For 20 films with (110) faces we calculated the mean nearest-neighbour distance, surface energy and work function with PBEsol in the unnamed plane-wave code, and the results are in the table below.

| crystal | crystal structure | film | mean nearest-neighbour distance (Å) | surface energy (J/m²) | work function (eV) |
|---|---|---|---|---|---|
| IrO2(110) | I4_1/amd | 6.8 Å | 1.92 | 1.7 | 5.81 |
| SrCu2N2(110) | P2/m | 7.5 Å | 1.98 | 0.3 | 3.51 |
| Ti4CO(110) | I4_1md | 7.4 Å | 2.05 | 2.9 | 3.33 |
| ZrHf4C5(110) | C2/m | 6.2 Å | 2.12 | 3.8 | 3.63 |
| TaNbN2(110) | Cmc2_1 | 12.3 Å | 2.14 | 3.2 | 3.04 |
| CuP2(110) | P2_1/c | 7.1 Å | 2.23 | 0.8 | 4.65 |
| InN(110) | rock salt | 8.2 Å | 2.26 | 1.7 | 4.49 |
| La2Co3(110) | Cmce | 6.4 Å | 2.38 | 1.4 | 3.10 |
| Al5Co4Ru(110) | P4/mmm | 8.1 Å | 2.43 | 2.5 | 4.92 |
| Ni3Pd(110) | Pmmm | 6.2 Å | 2.44 | 2.0 | 5.19 |
| IrSnSe(110) | P2_1/c | 8.6 Å | 2.47 | 1.5 | 5.09 |
| Al2NiCu(110) | P4/mmm | 6.1 Å | 2.47 | 1.5 | 4.79 |
| ScHfCu2(110) | P4/mmm | 4.5 Å | 2.57 | 1.7 | 3.71 |
| W3Mo2(110) | I4/mmm | 8.9 Å | 2.66 | 3.4 | 4.84 |
| TiAlAg2(110) | P4/mmm | 6.3 Å | 2.68 | 1.4 | 4.41 |
| Ti(110) | fcc | 5.7 Å | 2.69 | 2.1 | 3.41 |
| Nb8Au(110) | I4/mmm | 20.5 Å | 2.79 | 2.7 | 4.65 |
| Li(110) | bcc | 4.9 Å | 2.84 | 0.5 | 3.40 |
| La3PTe2(110) | I4/mmm | 6.3 Å | 2.97 | 0.5 | 3.11 |
| In(110) | bcc | 15.8 Å | 3.19 | 0.4 | 4.00 |

Of all crystals in the table, IrO2(110) has the largest work function (5.81 eV) and TaNbN2(110) the smallest work function (3.04 eV). For these crystals, knowing the work function tells you little about the surface energy. Ti(110) and Li(110) have nearly the same work function (3.41 eV and 3.40 eV), but clearly different surface energies (2.1 J/m² and 0.5 J/m²).